Crystals of space group I4mm compared by densities of states near the Fermi level

For 8 crystals of space group I4mm, we calculated the densities of states near the Fermi level with SCAN in GPAW 26.7.0, and the results are listed in the table. The crystal structures were relaxed beforehand with a different method, PBEsol. The mean atomic mass follows from the formula of each crystal and was not calculated.

| crystal | mean atomic mass (u) | DOS within 0.2 eV of the Fermi level (states/eV per atom) |
|---|---|---|
| GaAuSn | 128.5 | 0.41 |
| AlWMo | 102.3 | 0.74 |
| LuNiPtSi2 | 97.0 | 0.39 |
| WSiGe | 94.9 | 0.09 |
| LaNiPtSi2 | 89.8 | 0.40 |
| GaCuSn | 84.0 | 0.37 |
| LaIrSi3 | 83.1 | 0.30 |
| ScIrSi3 | 64.3 | 0.28 |

In most cases, going to a crystal with a higher density of states near the Fermi level also brings a higher mean atomic mass. A counterexample is GaCuSn, which has a higher density of states near the Fermi level than WSiGe (0.37 states/eV per atom against 0.09 states/eV per atom) and still a mean atomic mass that is lower (84.0 u against 94.9 u). It helps to group the crystals. Those that contain silicon, 5 in all, have a mean density of states near the Fermi level of 0.29 states/eV per atom, while the others come to 0.51 states/eV per atom. The density of states near the Fermi level runs from 0.09 states/eV per atom for WSiGe up to 0.74 states/eV per atom for AlWMo.